**Calculated degree of spin polarisation near the Fermi level, mean nearest-neighbour distance and net spin moment per atom for crystals that contain iron**

The values in the following table, the degree of spin polarisation near the Fermi level, mean nearest-neighbour distance and net spin moment per atom of 8 crystals that contain iron, were obtained from SCAN+rVV10 calculations in VASP.

```
crystal           degree of spin polarisation (%)  mean nearest-neighbour distance (Å)  net moment per atom (μB)
FeO (rock salt)                             99.90                                2.124                     2.000
FeS (rock salt)                             87.87                                2.483                     1.993
FeSe (rock salt)                            77.36                                2.601                     1.931
FeCo2Ni (P2/m)                              60.43                                2.454                     1.761
FePt (P4/mmm)                               51.17                                2.655                     1.740
FeNi (P4/mmm)                               54.01                                2.485                     1.740
FeNiPd2 (P2/m)                              54.49                                2.597                     1.169
FeNiPt2 (P2/m)                              45.30                                2.601                     1.157
```

The net spin moment per atom and the degree of spin polarisation near the Fermi level largely go together: a larger net spin moment per atom usually comes with a higher degree of spin polarisation near the Fermi level. Not every pair fits, however. Compared with FeNiPd2, FePt has the larger net spin moment per atom, 1.740 μB against 1.169 μB, and still its degree of spin polarisation near the Fermi level of 51.17 % is lower than the 54.49 % of FeNiPd2.